### Calculated minimum direct gap and ionisation energy in films with (100) faces

Here 12 films with (100) faces are listed with minimum direct gap and ionisation energy. These values were calculated in VASP with HSE06. These calculations start from structures relaxed with r2SCAN.

| crystal | crystal structure | film | minimum direct gap (eV) | ionisation energy (eV) |
|---|---|---|---|---|
| B3P2N(100) | Imm2 | 6.0 Å | 2.3 | 6.10 |
| In3SbAsP(100) | Imm2 | 10.9 Å | 1.1 | 5.03 |
| GaInAs2(100) | Pmn2_1 | 16.5 Å | 1.4 | 5.26 |
| Al5As3P2(100) | I-4m2 | 5.9 Å | 1.1 | 5.86 |
| HfNbO4(100) | P-42_1m | 9.6 Å | 1.0 | 4.48 |
| WO3(100) | P4/ncc | 10.5 Å | 2.8 | 9.73 |
| ScTaO4(100) | I-4m2 | 3.9 Å | 6.3 | 8.40 |
| Al2InSbAs2(100) | Imm2 | 10.5 Å | 1.5 | 5.32 |
| P3N5(100) | Imm2 | 3.9 Å | 0.7 | 5.22 |
| In2AsN(100) | Pmn2_1 | 5.8 Å | 1.5 | 5.64 |
| SiSn(100) | Imm2 | 8.4 Å, H-capped | 1.7 | 4.90 |
| Sc2GeTe4(100) | I-4m2 | 5.8 Å | 1.9 | 5.26 |

The table shows a tendency. As the ionisation energy grows, the minimum direct gap mostly grows as well. The tendency fails for Al5As3P2(100) and SiSn(100). The ionisation energy is 5.86 eV for Al5As3P2(100) and 4.90 eV for SiSn(100). The minimum direct gap is 1.1 eV for Al5As3P2(100) and 1.7 eV for SiSn(100), so that of Al5As3P2(100) is smaller. In2AsN(100) and Sc2GeTe4(100) form another exception. In2AsN(100) has the higher ionisation energy of the two, at 5.64 eV against 5.26 eV. Its minimum direct gap, however, is smaller than that of Sc2GeTe4(100), at 1.5 eV against 1.9 eV. Of the crystals in the table, WO3(100) has the highest ionisation energy, at 9.73 eV. The lowest ionisation energy belongs to HfNbO4(100), at 4.48 eV. In the table, 3 crystals contain oxygen. Their mean ionisation energy is 7.54 eV, against 5.40 eV for the rest.